# Lithium interstitials compared by maximum gap near the Fermi level, maximum shift of a host atom and defect formation energy

Here we compare 14 lithium interstitials. For each one the table gives the maximum gap near the Fermi level, maximum shift of a host atom and defect formation energy. The values come from PBE calculations in GPAW.

\begin{tabular}{lrrrrr}
\hline
crystal & crystal structure & defect & max. gap near the Fermi level (eV) & max. shift of a host atom (Å) & defect formation energy (eV) \\
\hline
Si4Ge & R3m & Li interstitial, cell of 31 atoms & 0.527 & 0.10 & 0.4 \\
Si11Ge & C2 & Li interstitial, cell of 37 atoms & 0.590 & 0.09 & 0.3 \\
Al2AsP & P3m1 & Li interstitial, cell of 37 atoms & 1.690 & 0.12 & 0.6 \\
Li2BrCl & P4/mmm & Li interstitial, cell of 33 atoms & 4.333 & 0.80 & 2.1 \\
Si3Ge5 & P3m1 & Li interstitial, cell of 33 atoms & 0.214 & 0.05 & 0.2 \\
Si10GeSn & Cm & Li interstitial, cell of 25 atoms & 0.315 & 0.10 & 0.2 \\
Si5Sn3 & P-43m & Li interstitial, cell of 33 atoms & 0.331 & 0.04 & 0.1 \\
Si3Ge2 & R3m & Li interstitial, cell of 41 atoms & 0.497 & 0.10 & 0.3 \\
TiPtSi & half-Heusler & Li interstitial, cell of 25 atoms & 0.920 & 0.07 & 0.3 \\
AlInAs2 & P-4m2 & Li interstitial, cell of 33 atoms & 0.523 & 0.07 & 0.2 \\
SiC & wurtzite & Li interstitial, +1.5\% biaxial strain in the (0001) plane, cell of 37 atoms & 2.372 & 0.10 & 2.9 \\
CdS & wurtzite & Li interstitial, cell of 37 atoms & 1.076 & 0.13 & -0.1 \\
Si & diamond & Li interstitial, cell of 33 atoms & 0.598 & 0.09 & 0.3 \\
ZnS & I-4m2 & Li interstitial, −1.5\% biaxial strain in the (001) plane, cell of 33 atoms & 2.012 & 0.10 & 1.0 \\
\hline
\end{tabular}

The Li interstitial in SiC has the highest defect formation energy in the table, at 2.9 eV. The Li interstitial in CdS has the lowest, at -0.1 eV. The defect formation energy and the maximum gap near the Fermi level tend to rise together. A higher defect formation energy usually goes with a larger maximum gap near the Fermi level. An exception is the Li interstitial in Si3Ge2 against the Li interstitial in CdS: the Li interstitial in Si3Ge2 has the higher defect formation energy of the two (0.3 eV against -0.1 eV), yet its maximum gap near the Fermi level of 0.497 eV is smaller than that of the Li interstitial in CdS (1.076 eV).